### Point defects in crystals that contain germanium and their maximum gap near the Fermi level and change in volume per atom

We consider here 8 point defects in crystals that contain germanium, whose maximum gap near the Fermi level and change in volume per atom were computed with PBEsol in the unnamed plane-wave code and are listed in the table that follows.

| crystal | crystal structure | defect | max. gap near the Fermi level (eV) | change in volume (%) |
|---|---|---|---|---|
| Ti2SiGeO8 | Immm | Ta-doped, cell of 36 atoms | 1.2 | 1.289 |
| ZnGeO3 | Pnma | Si-doped, cell of 40 atoms | 2.1 | -1.395 |
| GeO2 | P4_2/mnm | In-doped, cell of 24 atoms | 1.5 | 5.196 |
| MgZnGeSnO6 | R3 | Cd-doped, cell of 40 atoms | 2.2 | 2.069 |
| SiGe3O8 | C2 | In-doped, cell of 48 atoms | 3.4 | 1.838 |
| Sr2GeO4 | Ama2 | F-doped, cell of 42 atoms | 1.6 | 0.576 |
| HfGeO4 | P6_3mc | As-doped, cell of 36 atoms | 2.0 | -4.286 |
| CdGeP2 | I-42d | Si-doped, cell of 40 atoms | 0.9 | -0.548 |

No evident connection between the change in volume per atom and the maximum gap near the Fermi level emerges from these values. The extremes of maximum gap near the Fermi level are found in In-doped SiGe3O8 (3.4 eV) and Si-doped CdGeP2 (0.9 eV).